Using r2SCAN in the unnamed code, we calculated the distance to the site's neighbours, substitution energy and change in volume per atom of 12 yttrium-doped crystals, and the results are collected in the table below.

| crystal | crystal structure | defect | mean distance to neighbours (Å) | substitution energy (eV) | change in volume (%) |
|---|---|---|---|---|---|
| ThGa2 | P6/mmm | Y-doped, cell of 24 atoms | 3.225 | -0.123 | -0.7 |
| Ce2ZrS6 | P-3m1 | Y-doped, cell of 36 atoms | 2.858 | 0.704 | -0.2 |
| Pt | fcc | Y-doped, cell of 36 atoms | 2.825 | -3.774 | 1.4 |
| BaTiO3 | Amm2 | Y-doped, cell of 40 atoms | 2.752 | -0.180 | -2.7 |
| HfB2 | P6/mmm | Y-doped, cell of 54 atoms | 2.552 | 1.318 | 1.1 |
| PaN | rock salt | Y-doped, cell of 54 atoms | 2.463 | -0.279 | -0.2 |
| NbN | WC type | Y-doped, cell of 36 atoms | 2.334 | 1.351 | 1.5 |
| ZrO2 | P4_2/nmc | Y-doped, cell of 24 atoms | 2.276 | 2.477 | 2.0 |
| MgVO2 | C2/m | Y-doped, cell of 32 atoms | 2.260 | 1.509 | 3.2 |
| Zr3HfO8 | I-42m | Y-doped, cell of 48 atoms | 2.249 | 2.580 | 1.0 |
| LiNbO3 | R3c | Y-doped, cell of 40 atoms | 2.228 | 3.782 | 3.2 |
| WO3 | P4/nmm | Y-doped, cell of 32 atoms | 2.159 | 3.715 | 5.9 |

Where the substitution energy is higher, the distance to the site's neighbours is usually smaller. The comparison of Y-doped Ce2ZrS6 with Y-doped PaN goes against the trend. With 0.704 eV to -0.279 eV, Y-doped Ce2ZrS6 has the higher substitution energy, but with 2.858 Å to 2.463 Å, its distance to the site's neighbours is the larger of the two. Averaged over the 6 crystals that contain oxygen, the substitution energy is 2.314 eV. For the others, it is -0.134 eV. All defects considered are neutral. Their energies are given for atoms swapped with the pure elements.